Mean nearest-neighbour distance, density and minimum optical phonon frequency across a set of crystals of three elements

Using UPET 0.3.1 with PET-OMAD-S, the mean nearest-neighbour distance, density and minimum optical phonon frequency were calculated for 15 crystals of three elements, and the results are gathered in the table. Unlike the other columns, the mean atomic mass comes from the formula alone rather than from the calculations.

```json
[
  {"crystal": "LiCdPt6", "structure": "P4/mmm", "mean nearest-neighbour distance (Å)": 2.71, "mean atomic mass (u)": 161.2, "density (g/cm³)": 17.986, "min. optical phonon at Γ (cm⁻¹)": 76.24},
  {"crystal": "Pt3WSi4", "structure": "Pm", "mean nearest-neighbour distance (Å)": 2.45, "mean atomic mass (u)": 110.2, "density (g/cm³)": 12.342, "min. optical phonon at Γ (cm⁻¹)": 68.88},
  {"crystal": "MgTl2C2", "structure": "P-3m1", "mean nearest-neighbour distance (Å)": 2.36, "mean atomic mass (u)": 91.4, "density (g/cm³)": 9.185, "min. optical phonon at Γ (cm⁻¹)": 43.92},
  {"crystal": "Li3MgTl4", "structure": "P-4m2", "mean nearest-neighbour distance (Å)": 3.06, "mean atomic mass (u)": 107.8, "density (g/cm³)": 7.931, "min. optical phonon at Γ (cm⁻¹)": -40.73},
  {"crystal": "MoTeS", "structure": "F-43m", "mean nearest-neighbour distance (Å)": 2.51, "mean atomic mass (u)": 85.2, "density (g/cm³)": 6.489, "min. optical phonon at Γ (cm⁻¹)": 69.78},
  {"crystal": "WSb2Se6", "structure": "Aea2", "mean nearest-neighbour distance (Å)": 2.48, "mean atomic mass (u)": 100.1, "density (g/cm³)": 6.337, "min. optical phonon at Γ (cm⁻¹)": -43.51},
  {"crystal": "Cs2PtS2", "structure": "Immm", "mean nearest-neighbour distance (Å)": 2.81, "mean atomic mass (u)": 105.0, "density (g/cm³)": 6.253, "min. optical phonon at Γ (cm⁻¹)": 51.90},
  {"crystal": "ZrGeO4", "structure": "I4_1/a", "mean nearest-neighbour distance (Å)": 1.84, "mean atomic mass (u)": 38.0, "density (g/cm³)": 6.070, "min. optical phonon at Γ (cm⁻¹)": 158.38},
  {"crystal": "NaHgP", "structure": "P6_3mc", "mean nearest-neighbour distance (Å)": 2.62, "mean atomic mass (u)": 84.9, "density (g/cm³)": 5.611, "min. optical phonon at Γ (cm⁻¹)": 23.23},
  {"crystal": "MgBeSe4", "structure": "P2_1/c", "mean nearest-neighbour distance (Å)": 2.44, "mean atomic mass (u)": 58.2, "density (g/cm³)": 5.033, "min. optical phonon at Γ (cm⁻¹)": 84.75},
  {"crystal": "ZnSiAs2", "structure": "I-42d", "mean nearest-neighbour distance (Å)": 2.39, "mean atomic mass (u)": 60.8, "density (g/cm³)": 4.723, "min. optical phonon at Γ (cm⁻¹)": 78.23},
  {"crystal": "BaSbCl", "structure": "Cc", "mean nearest-neighbour distance (Å)": 2.90, "mean atomic mass (u)": 98.2, "density (g/cm³)": 4.537, "min. optical phonon at Γ (cm⁻¹)": 25.17},
  {"crystal": "TaNbS5", "structure": "Pm", "mean nearest-neighbour distance (Å)": 2.36, "mean atomic mass (u)": 62.0, "density (g/cm³)": 4.317, "min. optical phonon at Γ (cm⁻¹)": -85.76},
  {"crystal": "MoSeO6", "structure": "P6/mmm", "mean nearest-neighbour distance (Å)": 1.84, "mean atomic mass (u)": 33.9, "density (g/cm³)": 4.144, "min. optical phonon at Γ (cm⁻¹)": -198.15},
  {"crystal": "Li6ZnCu", "structure": "P-6m2", "mean nearest-neighbour distance (Å)": 2.71, "mean atomic mass (u)": 21.3, "density (g/cm³)": 2.275, "min. optical phonon at Γ (cm⁻¹)": 69.38}
]
```

Among these crystals, ZrGeO4 has the highest minimum optical phonon frequency at 158.38 cm⁻¹, while MoSeO6 has the lowest at -198.15 cm⁻¹. Within this table, the density and the minimum optical phonon frequency show no clear relation to each other. The mean minimum optical phonon frequency is -52.30 cm⁻¹ among the 3 crystals that contain selenium and 44.88 cm⁻¹ among the rest.

The phonon frequencies below follow the usual convention, with imaginary frequencies written as negative numbers. A structure with such a value is not stable in the form shown.